## A table of computed density of states near the Fermi level, formation energy and volume per atom for crystals that contain rhenium

This table gives computed density of states near the Fermi level, formation energy and volume per atom for 6 crystals that contain rhenium. The calculations used PBE+D3(BJ) as implemented in VASP 6.6.1.

| crystal | structure | DOS within 0.2 eV of the Fermi level (states/eV per atom) | formation energy (eV/atom) | volume per atom (Å³) |
|---|---|---|---|---|
| Re2SeS3 | Cm | 0.28 | -0.403 | 17.92 |
| ReMoSe4 | Cm | 0.41 | -0.404 | 19.57 |
| ReMoTe4 | Cm | 0.44 | -0.051 | 24.45 |
| ReMoS4 | Cm | 0.45 | -0.706 | 17.05 |
| HfReTe2S2 | P3m1 | 0.76 | -0.551 | 22.49 |
| ZrReTeS3 | P3m1 | 0.87 | -0.674 | 20.80 |

The formation energy spans from -0.706 eV/atom for ReMoS4 to -0.051 eV/atom for ReMoTe4. We observe an inverse trend between the formation energy and the density of states near the Fermi level. Exceptions may occur. The trend does not hold for ReMoTe4 and Re2SeS3. ReMoTe4 has a formation energy of -0.051 eV/atom, which is higher than the -0.403 eV/atom of Re2SeS3. Its density of states near the Fermi level of 0.44 states/eV per atom is still higher than the 0.28 states/eV per atom of Re2SeS3. Moving one element down its group gives ReMoS4 -0.706 eV/atom, ReMoSe4 -0.404 eV/atom, ReMoTe4 -0.051 eV/atom. The formation energy increases steadily.